## Calculated surface energy and mean nearest-neighbour distance of films that contain silicon

PET-MAD-S 1.6 calculations in UPET give the surface energy and mean nearest-neighbour distance of the 9 films that contain silicon listed here.

| crystal | crystal structure | film | surface energy (J/m²) | mean nearest-neighbour distance (Å) |
|---|---|---|---|---|
| WSiGe(001) | C2/m | 12.2 Å | 1.35 | 2.5953 |
| CaAl2Si2(11-20) | P-3m1 | 4.1 Å | 0.99 | 2.5622 |
| ThRh2Si2(100) | I4/mmm | 6.1 Å | 1.99 | 2.5064 |
| TiSiGe(001) | P2/c | 8.4 Å | 1.72 | 2.4810 |
| TiTaSi4(010) | P2_1/m | 7.2 Å | 1.77 | 2.4674 |
| Zr2TaSiC4(11-20) | P3m1 | 8.5 Å | 1.73 | 1.9998 |
| Si2GeC(11-20) | P3m1 | 3.4 Å | 0.45 | 1.9226 |
| MoSiC2(11-20) | R3m | 9.3 Å | 2.07 | 1.8829 |
| SiGeO4(001) | P2_1 | 14.1 Å | 1.70 | 1.6391 |

In this table, mean nearest-neighbour distance and surface energy show no clear relation. The surface energy ranges from 0.45 J/m² for Si2GeC(11-20) to 2.07 J/m² for MoSiC2(11-20).